The table lists the elastic constant C33, maximum zone-centre phonon frequency without LO shift and volume per atom of 11 crystals of space group R3m that contain chlorine, calculated with MACE-MPA-0 in MACE 0.3.16.

| crystal | C33 (GPa) | max. phonon at Γ, no LO shift (cm⁻¹) | volume per atom (Å³) |
|---|---|---|---|
| NaAuBrCl | 21 | 213.6 | 30.62 |
| KSe3Cl | 24 | 295.4 | 31.98 |
| CsLuBr2Cl2 | 32 | 235.1 | 34.17 |
| NaAgBrCl | 36 | 153.7 | 24.77 |
| Mg2PCl | 37 | 376.1 | 25.40 |
| Li3Ag2BrCl4 | 47 | 397.1 | 24.90 |
| LiInAsCl | 48 | 314.9 | 26.72 |
| InAgAsCl | 64 | 218.5 | 28.91 |
| Y2Ni3SbCl | 97 | 231.2 | 18.78 |
| Y2Ni3AsCl | 99 | 238.7 | 17.96 |
| Cu2BiCl | 142 | 229.6 | 22.22 |

The elastic constant C33 ranges from 21 GPa for NaAuBrCl to 142 GPa for Cu2BiCl. When we move to crystals whose elastic constant C33 is higher, the volume per atom mostly becomes smaller.

The tendency does not hold for InAgAsCl and NaAgBrCl. Although InAgAsCl has a higher elastic constant C33 (64 GPa against 36 GPa), its volume per atom is larger than that of NaAgBrCl (28.91 Å³ against 24.77 Å³). On average, the elastic constant C33 is 34 GPa for the 4 crystals that contain bromine and 73 GPa for the rest.